We start from 9 crystals that contain nickel. For each of them the table gives the Poisson's ratio and volume per atom, calculated at the SevenNet-0 level with SevenNet.

```
crystal            Poisson's ratio  volume per atom (Å³)
Y2TiNiO6 (P2_1/c)           0.3079                11.485
NiAs2O6 (P-31m)             0.2960                10.244
CoNiAsP (P3m1)              0.4241                13.046
MgCd2NiO4 (P3m1)            0.3960                14.567
Nb8Ni2SiSn (P422)           0.4141                17.030
CoNiSiGe (Pmc2_1)           0.3805                12.658
Fe2Co3Ni3 (P4mm)            0.3686                11.050
MnNiPtRu (Pmmm)             0.3526                13.186
MnCoNi5Cu (Pmmm)            0.3472                11.098
```

Crystals with a larger volume per atom mostly have a higher Poisson's ratio as well, although this is a tendency rather than a strict rule. The tendency does not hold for Y2TiNiO6 and Fe2Co3Ni3. The volume per atom of Y2TiNiO6 is larger, 11.485 Å³ against 11.050 Å³, but its Poisson's ratio, 0.3079, is lower than that of Fe2Co3Ni3, 0.3686. Another case that goes against the trend involves MgCd2NiO4 and CoNiAsP. Although the volume per atom of MgCd2NiO4 (14.567 Å³) is larger than that of CoNiAsP (13.046 Å³), the Poisson's ratio of MgCd2NiO4 (0.3960) is lower than that of CoNiAsP (0.4241). Averaged over the 3 crystals that contain oxygen, the Poisson's ratio is 0.3333. For the remaining crystals the average is 0.3812. Of the crystals in the table, CoNiAsP has the highest Poisson's ratio, 0.4241, and NiAs2O6 has the lowest, 0.2960.